Results for crystals that contain titanium, densities of states near the Fermi level

Below you'll find densities of states near the Fermi level of 8 crystals that contain titanium, as calculated with PBE+D2 in Quantum ESPRESSO 7.5. For the structures themselves, a prior relaxation with PBE was used. The column for mean atomic mass doesn't depend on the calculations at all, only on the formula.

| crystal | DOS within 0.2 eV of the Fermi level (states/eV per atom) | mean atomic mass (u) |
|---|---|---|
| TiNbRu2 (Pmma) | 0.661 | 85.7 |
| TiAlMo6 (Pm-3) | 0.720 | 81.3 |
| Ti2MnFe (P4/mmm) | 0.620 | 51.6 |
| TiMoH (Cm) | 0.748 | 48.3 |
| TiAlCo2 (P4/mmm) | 0.547 | 48.2 |
| TiMoN2 (P-6m2) | 0.336 | 43.0 |
| TiNbCN (R3m) | 0.354 | 41.7 |
| TiSi (Pnma) | 0.313 | 38.0 |

- Of all entries, TiMoH shows the highest density of states near the Fermi level, 0.748 states/eV per atom, and TiSi the lowest, 0.313 states/eV per atom.
- Crystals with a higher mean atomic mass mostly have a higher density of states near the Fermi level as well, though not in every case.
- An exception shows up with TiNbRu2, whose mean atomic mass of 85.7 u is higher than that of TiMoH (48.3 u). Its density of states near the Fermi level, 0.661 states/eV per atom, is nonetheless lower than the 0.748 states/eV per atom of TiMoH.
- Similar mean atomic mass doesn't guarantee similar density of states near the Fermi level. For TiMoH and TiAlCo2, the mean atomic mass is 48.3 u and 48.2 u, while the density of states near the Fermi level is 0.748 states/eV per atom and 0.547 states/eV per atom.